## A table of point defects in crystals that contain titanium with their density of states near the Fermi level, change in volume per atom and substitution energy

The table below lists the density of states near the Fermi level, change in volume per atom and substitution energy of 10 point defects in crystals that contain titanium, all calculated with PBE in VASP 6.6.1.

<table>
<tr><th>crystal</th><th>crystal structure</th><th>defect</th><th>DOS within 0.4 eV of the Fermi level (states/eV per atom)</th><th>change in volume (%)</th><th>substitution energy (eV)</th></tr>
<tr><td>TiN</td><td>rock salt</td><td>Sn-doped, cell of 32 atoms</td><td>0.39</td><td>2.416</td><td>6.520</td></tr>
<tr><td>TiNb2C3</td><td>Immm</td><td>Si-doped, cell of 30 atoms</td><td>0.34</td><td>3.380</td><td>2.954</td></tr>
<tr><td>Ti5CN4</td><td>I4/m</td><td>W-doped, cell of 30 atoms</td><td>0.41</td><td>0.330</td><td>2.850</td></tr>
<tr><td>Hf2TiMoSi4</td><td>Pm</td><td>Sn-doped, cell of 32 atoms</td><td>0.56</td><td>2.374</td><td>2.182</td></tr>
<tr><td>Ti2AlN</td><td>P6_3/mmc</td><td>In-doped, cell of 32 atoms</td><td>0.46</td><td>1.218</td><td>0.532</td></tr>
<tr><td>Hf3TiC4</td><td>R-3m</td><td>P-doped, cell of 32 atoms</td><td>0.17</td><td>2.654</td><td>0.260</td></tr>
<tr><td>HfTiC2</td><td>R-3m</td><td>Nb-doped, cell of 28 atoms</td><td>0.17</td><td>0.604</td><td>0.061</td></tr>
<tr><td>Ti6Al16Ir7</td><td>Fm-3m</td><td>Nb-doped, cell of 29 atoms</td><td>0.39</td><td>−0.043</td><td>0.007</td></tr>
<tr><td>Ti2AlC</td><td>P6_3/mmc</td><td>Ga-doped, cell of 32 atoms</td><td>0.40</td><td>−0.163</td><td>−0.191</td></tr>
<tr><td>HfTi2N3</td><td>P-3m1</td><td>O-doped, cell of 24 atoms</td><td>0.39</td><td>0.289</td><td>−1.376</td></tr>
</table>

On the whole, the substitution energy is higher where the change in volume per atom is larger, although this is a tendency and not a strict rule. P-doped Hf3TiC4 and W-doped Ti5CN4 go against this. Although P-doped Hf3TiC4 has the larger change in volume per atom of the two (2.654 % and 0.330 %), its substitution energy of 0.260 eV is lower than the 2.850 eV of W-doped Ti5CN4. The change in volume per atom is largest for Si-doped TiNb2C3, at 3.380 %, and smallest for Ga-doped Ti2AlC, at −0.163 %.

Each defect is neutral, and its energy assumes that atoms are exchanged with the pure elements.